I calculated the mean nearest-neighbour distance and density of 17 crystals of space group P4mm with WC, using SIESTA 5.4.2, and put the results in the table below. The mean atomic mass column comes straight from the chemical formula, not from the calculations. Calculations of this kind don't tell you whether all of these crystals can actually be made, and some of them exist only on paper.

```
crystal      mean atomic mass (u)  mean nearest-neighbour distance (Å)  density (g/cm³)
WMoSe6                         94                               2.3519             4.74
Li2Mg2CS                       18                               2.2162             1.83
LiGa3Hg3Bi                    128                               2.8726            10.34
Al3FeNi3Ag                     53                               2.4747             7.14
Cu3Se2                         70                               2.4598             7.10
PbTiO3                         61                               2.0309             8.10
BaSrTi2O6                      42                               2.0894             5.62
MoTeO6                         40                               1.8690             4.61
Hg3Pb3Se4S2                   134                               2.8108             8.86
NaLiAu2Se2                     97                               2.8515             7.99
WMoO6                          47                               1.8254             5.57
Sr2H2BrCl                      49                               2.6862             4.04
Ba2ZrTiO6                      51                               2.1385             6.14
SnPbO3                         75                               2.1494             8.81
SrTi2PbO6                      49                               2.0739             6.69
PbZrO3                         69                               2.1444             7.98
Al2NiCuRu2                     63                               2.5277             8.30
```

- In general, the mean atomic mass and the density go up together here. Where the mean atomic mass is higher, the density tends to be higher too.
- It doesn't hold for every pair. For WMoSe6 I get a mean atomic mass of 94 u and a density of 4.74 g/cm³, for Al3FeNi3Ag a mean atomic mass of 53 u and a density of 7.14 g/cm³, so WMoSe6 has the higher mean atomic mass but its density is lower.
- Although its atoms are heavier, WMoSe6 is the less dense of the two because they take up more room: 33.0 Å³ per atom against 12.2 Å³ for Al3FeNi3Ag.
- I also see this with Cu3Se2 compared to PbTiO3. The mean atomic mass of Cu3Se2 is higher, 70 u against 61 u, while its density is lower, 7.10 g/cm³ against 8.10 g/cm³.
- I would explain the lower density of Cu3Se2 by the space its atoms need. The volume per atom is 16.3 Å³, compared with 12.4 Å³ in PbTiO3, which outweighs the heavier atoms.
- The density ranges from 1.83 g/cm³ for Li2Mg2CS up to 10.34 g/cm³ for LiGa3Hg3Bi.